# Table of density of states near the Fermi level, net spin moment per atom and degree of spin polarisation near the Fermi level for crystals that contain hafnium

The table covers 7 crystals that contain hafnium. Their density of states near the Fermi level, net spin moment per atom and degree of spin polarisation near the Fermi level were obtained from calculations with AM05 in SIESTA 5.4.2. All calculations start from structures previously relaxed with PBEsol. Mean atomic masses are taken from the chemical formula, not calculated.

```
crystal,structure,DOS within 0.2 eV of the Fermi level (states/eV per atom),net moment per atom (μB),mean atomic mass (u),degree of spin polarisation (%)
HfVO4,Cmmm,0.604,0.2,48.90,100
HfVO4,R-3m,0.490,0.2,48.90,100
HfCr2CN2,I4/mmm,0.683,0.8,53.75,60
La2HfCoO6,P4/mmm,0.173,0.0,61.12,21
ZrHfCrN3,P3m1,0.325,0.3,60.62,4
HfMnGa2,Cmmm,0.620,0.6,93.22,3
HfTaCrN3,Imm2,0.414,0.3,75.58,2
```

The largest net spin moment per atom belongs to HfCr2CN2 and the smallest net spin moment per atom to La2HfCoO6. Where the density of states near the Fermi level is higher, the net spin moment per atom is usually larger too. Compare HfVO4 (Cmmm) and ZrHfCrN3: density of states near the Fermi level 0.604 states/eV per atom and 0.325 states/eV per atom, net spin moment per atom 0.2 μB and 0.3 μB. Despite the higher density of states near the Fermi level, HfVO4 (Cmmm) has the smaller net spin moment per atom.